Point defects in crystals that contain tungsten and their outward shift of the neighbours and gap between filled and empty levels

The following table collects calculated values of the outward shift of the neighbours and gap between filled and empty levels for 17 point defects in crystals that contain tungsten. Each value was obtained with rVV10, as implemented in the unnamed code.

```
crystal     crystal structure                                             defect  mean outward shift of neighbours (Å)  gap between filled and empty levels (eV)
WMo3S8                   Imm2   W-on-Mo antisite (site 1 of 2), cell of 24 atoms                                  0.00                                     0.839
WMoSe2S2                   Pm   S-on-Se antisite (site 4 of 4), cell of 24 atoms                                 -0.02                                     0.744
WMoSe4                  P-6m2         Se vacancy (next to 3 W), cell of 23 atoms                                 -0.09                                     0.568
WMo3Te4Se4               P3m1   W-on-Mo antisite (site 3 of 3), cell of 36 atoms                                  0.00                                     0.391
WMo3Te8                 P-6m2         Te vacancy (site 1 of 4), cell of 35 atoms                                  0.48                                     0.385
W2Mo2TeS7                P3m1         Mo vacancy (site 1 of 2), cell of 35 atoms                                  0.02                                     0.344
W4MoS10                    Cm  Mo-on-S antisite (site 2 of 10), cell of 30 atoms                                  0.00                                     0.239
WMoTe4                  P-6m2         Te vacancy (next to 3 W), cell of 23 atoms                                 -0.23                                     0.150
WMoTe2Se2               P-6m2                 Se-on-W antisite, cell of 24 atoms                                  0.12                                     0.061
W4Te7Se                    Pm          W vacancy (site 1 of 4), cell of 23 atoms                                  0.03                                     0.045
WMo3Te4S4                P3m1   W-on-Mo antisite (site 2 of 3), cell of 36 atoms                                 -0.01                                     0.000
WMoTe2S2                P-6m2                 W-on-Te antisite, cell of 24 atoms                                 -0.13                                     0.000
W4Te3Se5                   Pm   W-on-Se antisite (site 2 of 5), cell of 24 atoms                                 -0.18                                     0.000
WTeS                    P-6m2          W vacancy (next to 6 S), cell of 35 atoms                                  0.20                                     0.000
W2Mo2Se3S5               P3m1          W vacancy (next to 6 S), cell of 35 atoms                                  0.03                                     0.000
WMo3Te7Se                P3m1   W-on-Te antisite (site 5 of 7), cell of 36 atoms                                 -0.17                                     0.000
WSe2                 P6_3/mmc                 W-on-Se antisite, cell of 24 atoms                                 -0.15                                     0.000
```

With gaps between filled and empty levels of 0.391 eV and 0.385 eV, the W-on-Mo antisite in WMo3Te4Se4 and the Te vacancy in WMo3Te8 are close in gap between filled and empty levels. In outward shift of the neighbours they are far apart, at 0.00 Å and 0.48 Å. The outward shift of the neighbours does not follow the gap between filled and empty levels in any evident way. Averaged over the 13 crystals that contain molybdenum, the gap between filled and empty levels is 0.286 eV. The remaining crystals average 0.011 eV.